### Calculated volume per atom and density for crystals of space group P6/mmm that contain bismuth

For 10 crystals of space group P6/mmm that contain bismuth, the volume per atom and density were calculated with PBE, using the unnamed code, and are collected in the following table. Unlike the other columns, the mean atomic mass follows from the formula and not from the calculations.

\begin{tabular}{lrrr}
\hline
crystal & mean atomic mass (u) & volume per atom (Å³) & density (g/cm³) \\
\hline
SnBi3O & 152.33 & 30.7 & 8.240 \\
Bi2S & 150.01 & 30.5 & 8.170 \\
Bi2H3 & 84.20 & 20.4 & 6.870 \\
Si2Bi2S & 101.24 & 25.9 & 6.488 \\
BiH4 & 42.60 & 10.9 & 6.478 \\
BiTe3 & 147.94 & 41.8 & 5.876 \\
BiTe4 & 143.88 & 43.2 & 5.527 \\
Na2Bi & 84.99 & 28.3 & 4.985 \\
BiO5 & 48.16 & 17.0 & 4.703 \\
Be3Bi & 59.00 & 28.7 & 3.416 \\
\hline
\end{tabular}

Where the volume per atom is larger, the mean atomic mass is mostly higher too. An exception is seen with BiTe4 and SnBi3O: BiTe4 has the larger volume per atom (43.2 Å³ against 30.7 Å³), yet its mean atomic mass (143.88 u) is lower than that of SnBi3O (152.33 u). The tendency is also broken by Be3Bi and Si2Bi2S. Although a larger volume per atom is found for Be3Bi (28.7 Å³, compared with 25.9 Å³ for Si2Bi2S), its mean atomic mass, 59.00 u, is lower than the 101.24 u of Si2Bi2S. The volume per atom ranges from 10.9 Å³ for BiH4 to 43.2 Å³ for BiTe4.